### Computed maximum atomic spin moment, degree of spin polarisation near the Fermi level, formation energy and density of states near the Fermi level for crystals of space group Pmm2

What the table holds is the maximum atomic spin moment, degree of spin polarisation near the Fermi level, formation energy and density of states near the Fermi level of 7 crystals of space group Pmm2, and every value comes from a PBEsol calculation run in the unnamed plane-wave code.

\begin{tabular}{lrrrr}
\hline
crystal & max. spin moment of an atom (μB) & degree of spin polarisation (\%) & formation energy (eV/atom) & DOS within 0.2 eV of the Fermi level (states/eV per atom) \\
\hline
FeNi4Pd2Pt & 2.9 & 53.0 & -0.03 & 1.124 \\
Ba2VCoO6 & 2.2 & 55.3 & -2.34 & 0.274 \\
In2Co3Cu3Bi2 & 1.2 & 33.9 & 0.25 & 0.497 \\
In2Co3Pd3Sn2 & 1.2 & 35.3 & -0.12 & 0.889 \\
In2Co3Pd3Sb2 & 1.1 & 31.4 & -0.11 & 0.773 \\
RbCeSeO & 0.8 & 98.0 & -1.82 & 1.496 \\
InCuSn2O6 & 0.2 & 71.7 & -1.19 & 0.233 \\
\hline
\end{tabular}

On the whole, degree of spin polarisation near the Fermi level and formation energy pull in opposite directions, in the sense that crystals whose degree of spin polarisation near the Fermi level is higher mostly have a lower formation energy. One exception is FeNi4Pd2Pt against In2Co3Pd3Sn2: FeNi4Pd2Pt has the higher degree of spin polarisation near the Fermi level (53.0 % against 35.3 %), yet its formation energy is higher, -0.03 eV/atom against -0.12 eV/atom. The 3 crystals that contain oxygen have a mean formation energy of -1.78 eV/atom, and the rest a mean of 0.00 eV/atom.